The following table gathers 14 crystals of two elements, together with their net spin moments per atom as calculated at the r2SCAN level in VASP. Before these calculations, all structures were relaxed with a different method, PBE. The column with the mean atomic mass is derived from the formula and does not come from the calculations.

| crystal | structure | mean atomic mass (u) | net moment per atom (μB) |
|---|---|---|---|
| MnGa | P4/mmm | 62.33 | 1.4 |
| CrNi4 | I4/m | 57.35 | 0.8 |
| HfCo2 | cubic Laves | 98.79 | 0.7 |
| CoMo3 | R-3m | 86.70 | 0.0 |
| Cs2Mo | Pnma | 120.59 | 1.9 |
| MnFe7 | P2/m | 55.73 | 2.7 |
| CoCu | Cm | 61.24 | 0.9 |
| MnS | NiAs type | 43.50 | 0.0 |
| MnO | P4_2/mmc | 35.47 | 1.9 |
| LaCo5 | P6/mmm | 72.26 | 1.3 |
| Co2Ge | Pnma | 63.50 | 0.6 |
| Mn3Fe13 | P4/mmm | 55.67 | 2.6 |
| Co2Ir | I4/mcm | 103.36 | 1.5 |
| CoSe2 | Pa-3 | 72.29 | 0.3 |

A mean net spin moment per atom of 0.8 μB is found for the 7 crystals that contain cobalt, against 1.6 μB for all the others. If you compare the net spin moment per atom with the mean atomic mass, you will not find a consistent pattern in this table.